Calculated values only: band gap and maximum atomic spin moment of 11 crystals that contain copper, obtained with VASP 6.6.1 at the HSEsol level. Structures used here were first relaxed at the r2SCAN level. The mean atomic mass is not a calculated result. It follows directly from the formula.

| crystal | band gap (eV) | mean atomic mass (u) | max. spin moment of an atom (μB) |
|---|---|---|---|
| Cu2As2O7 (C2/m) | 3.0 | 35.36 | 0.8 |
| MnCu2SiS4 (Pmn2_1) | 2.4 | 42.29 | 4.4 |
| VCuCl2F (P2/m) | 2.2 | 40.88 | 2.7 |
| MnCuO2 (P-1) | 2.0 | 37.62 | 3.8 |
| VCuBr2F (P2/m) | 2.0 | 58.66 | 2.7 |
| Mn2Cu4SiGeS8 (Pm) | 1.9 | 45.08 | 4.4 |
| CoCu2SiS4 (I-42m) | 1.8 | 42.79 | 2.5 |
| MnCu2GeS4 (Pmn2_1) | 1.8 | 47.86 | 4.4 |
| VCuI2F (P2/m) | 1.4 | 77.46 | 2.7 |
| CoCu2PbSe4 (I-42m) | 0.0 | 88.64 | 2.4 |
| ZnCuSn2O6 (R3) | 0.0 | 46.23 | 0.7 |

The band gap drops steadily down the group in VCuCl2F 2.2 eV, VCuBr2F 2.0 eV, VCuI2F 1.4 eV. Broadly, where the mean atomic mass is higher, the band gap is smaller. VCuBr2F and CoCu2SiS4 go against this: VCuBr2F has the higher mean atomic mass (58.66 u against 42.79 u), yet its band gap is larger, 2.0 eV against 1.8 eV.